### Lattice parameter c, minimum optical phonon frequency, elastic constant C11 and shear modulus of crystals of the NiAs type: calculated values

We consider 12 crystals of the NiAs type. For each of them, lattice parameter c, minimum optical phonon frequency, elastic constant C11 and shear modulus were calculated with MACE-MPA-0, using MACE 0.3.16.

```
crystal    c (Å)  min. optical phonon at Γ (cm⁻¹)  C11 (GPa)  shear modulus (GPa)
SmGd     11.6094                             41.9      73.82                 23.9
AuSn      5.6442                             46.1      90.94                 15.0
SmY      11.5815                             48.6      75.02                 25.3
PtSb      5.5536                             49.3     159.85                 30.9
FePd      8.7203                             63.8     252.97                 62.7
PtPb      5.5759                             66.5     100.07                 26.6
PdSb      5.5955                             72.1     134.08                 27.8
NiS       5.2991                             72.3     168.60                 28.5
NiTe      5.3475                             82.5     145.69                 35.3
CoCu      8.4616                             83.7     306.98                 70.9
CoRu      8.3170                            109.7     449.96                127.7
NiSb      5.1682                            120.9     185.60                 57.3
```

The highest minimum optical phonon frequency in the table belongs to NiSb, at 120.9 cm⁻¹. The lowest belongs to SmGd, at 41.9 cm⁻¹. A tendency appears when we sort by the shear modulus. As the shear modulus becomes higher, the minimum optical phonon frequency mostly becomes higher. FePd and NiS run against this tendency. Although FePd has the higher shear modulus (62.7 GPa, compared with 28.5 GPa for NiS), its minimum optical phonon frequency of 63.8 cm⁻¹ is lower than the 72.3 cm⁻¹ of NiS. We now average the minimum optical phonon frequency over two groups. For the 3 crystals that contain nickel, the mean is 91.9 cm⁻¹. For all others it is 64.6 cm⁻¹.